Calculated Young's modulus, lattice parameter a and density of crystals with the cubic perovskite structure that contain fluorine

For 11 crystals with the cubic perovskite structure that contain fluorine, the table gives the Young's modulus, lattice parameter a and density. These are calculated values, obtained with SevenNet-0 in SevenNet.

```
crystal  Young's modulus (GPa)  a (Å)  density (g/cm³)
NaNiF3                      83  3.997              3.6
KNiF3                       86  4.073              3.8
RbMgF3                      95  4.130              3.9
KFeF3                       46  4.175              3.5
RbZnF3                      81  4.189              4.7
CsNiF3                      86  4.243              5.4
BaCuF3                      39  4.258              5.5
KMnF3                       69  4.264              3.2
LiCdF3                      39  4.414              3.4
RbCdF3                      58  4.508              4.6
CsTlF3                      42  4.797              5.9
```

On the whole, a larger lattice parameter a goes with a lower Young's modulus, but not in every case. The trend does not hold for RbCdF3 and BaCuF3. With 4.508 Å against 4.258 Å, RbCdF3 has the larger lattice parameter a, and still its Young's modulus, at 58 GPa, is higher than that of BaCuF3, at 39 GPa. With almost equal lattice parameter a (4.243 Å for CsNiF3, 4.258 Å for BaCuF3), these two still differ clearly in Young's modulus: 86 GPa against 39 GPa. Crystals that contain nickel, 3 in this table, average 85 GPa in Young's modulus, while the others average 59 GPa.